Here we give the band gaps of 14 crystals that contain oxygen. The values come from optB88-vdW calculations in VASP 6.6.1. Before these calculations, all structures had been relaxed with PBE. The mean atomic mass needs no calculation. The formula fixes it.

| crystal | structure | mean atomic mass (u) | band gap (eV) |
|---|---|---|---|
| Sr2ZrHfO6 | P4/mmm | 54.09 | 3.480 |
| TaAuPb2O6 | Fm-3m | 88.83 | 0.000 |
| SrHfO3 | P4/mbm | 62.82 | 3.721 |
| TiMnO3 | R3c | 30.16 | 0.683 |
| Ta2O5 | Pbam | 63.13 | 2.960 |
| TiO2 | Pbca | 26.62 | 2.349 |
| TaPb2AsO6 | Fm-3m | 76.63 | 0.978 |
| MgZnO2 | Pmc2_1 | 30.42 | 2.115 |
| V2O5 | I4/mmm | 25.98 | 0.000 |
| SnO2 | fluorite | 50.24 | 0.000 |
| VBO3 | R-3c | 21.95 | 0.000 |
| ScAl3O6 | P-3m1 | 22.19 | 4.144 |
| Ba2LaCu3O7 | Pmmm | 55.09 | 0.000 |
| TiPbSO2 | P4/mmm | 63.83 | 0.272 |

In this table, the band gap and the mean atomic mass show no clear relation.

These calculations do not show whether all of these crystals can be made. Some of them exist only on paper.